Films with (100) faces: surface energy and mean nearest-neighbour distance

For 12 films with (100) faces, the surface energy and mean nearest-neighbour distance were calculated with MACE-MPA-0 using MACE, and the results are collected in the table below.

| crystal | crystal structure | film | surface energy (J/m²) | mean nearest-neighbour distance (Å) |
|---|---|---|---|---|
| In5SbAs4(100) | I-4m2 | 4.4 Å | 0.383 | 2.64 |
| ThRu2Ge2(100) | I4/mmm | 6.4 Å | 1.615 | 2.57 |
| Mg5CdO6(100) | C2/m | 9.2 Å | 2.062 | 2.07 |
| NiIrSi2(100) | Pmn2_1 | 6.9 Å | 1.889 | 2.32 |
| Pb4TeS3(100) | C2/m | 14.2 Å | 0.244 | 2.79 |
| TiAu2(100) | I4/mmm | 3.4 Å | 1.340 | 2.66 |
| AlCoCu(100) | I4mm | 4.3 Å | 1.939 | 2.43 |
| CaMg(100) | Cmmm | 3.9 Å | 0.547 | 3.31 |
| MoP2(100) | C2/m | 11.1 Å | 1.499 | 2.42 |
| AlCuAg(100) | I4mm | 6.3 Å | 1.156 | 2.55 |
| NiPdGe(100) | P4/nmm | 9.1 Å | 1.359 | 2.42 |
| ThNi2P2(100) | P4/nmm | 8.1 Å | 1.156 | 2.38 |

In terms of surface energy, Mg5CdO6(100) (2.062 J/m²) and Pb4TeS3(100) (0.244 J/m²) mark the two ends of the range. As a rule, though not without exceptions, the crystals with a higher surface energy are those with a smaller mean nearest-neighbour distance. One departure from the trend involves ThRu2Ge2(100) and ThNi2P2(100). The surface energy is 1.615 J/m² for ThRu2Ge2(100) and 1.156 J/m² for ThNi2P2(100), whereas the mean nearest-neighbour distance is 2.57 Å and 2.38 Å respectively, so the mean nearest-neighbour distance of ThRu2Ge2(100) is larger despite its higher surface energy.